# Calculated density and shortest interatomic distance for crystals of space group P6_3/mmc that contain sulfur

For 7 crystals of space group P6_3/mmc that contain sulfur, the density and shortest interatomic distance given here were computed at the PBEsol level using the unnamed plane-wave code. Unlike the other columns, the mean atomic mass is obtained from the formula rather than from the calculations.

| crystal | mean atomic mass (u) | density (g/cm³) | shortest distance (Å) |
|---|---|---|---|
| GaS | 50.9 | 4.2 | 2.315 |
| Ti2CS | 35.0 | 4.8 | 2.139 |
| MoS2 | 53.4 | 5.4 | 2.380 |
| Zr2BS | 56.3 | 5.8 | 2.393 |
| PbS | 119.6 | 6.3 | 2.858 |
| Nb2CS | 57.5 | 7.1 | 2.190 |
| Hf2CS | 100.3 | 11.5 | 2.274 |

A higher mean atomic mass usually goes with a higher density in this table. One departure concerns GaS and Ti2CS. The mean atomic mass is 50.9 u for GaS and 35.0 u for Ti2CS, while the density is 4.2 g/cm³ and 4.8 g/cm³ respectively, so the density of GaS is lower despite the higher mean atomic mass. Although the atoms of GaS are heavier, GaS is the less dense of the two because they take up more room, with a volume per atom of 20.4 Å³ against 12.1 Å³ for Ti2CS. Density is the mean atomic mass divided by the volume per atom, so the larger volume accounts for the difference. The density is highest for Hf2CS and lowest for GaS, with values of 11.5 g/cm³ and 4.2 g/cm³ respectively. For the 3 entries that contain carbon, the density averages 7.8 g/cm³. The corresponding mean for the other entries is 5.4 g/cm³.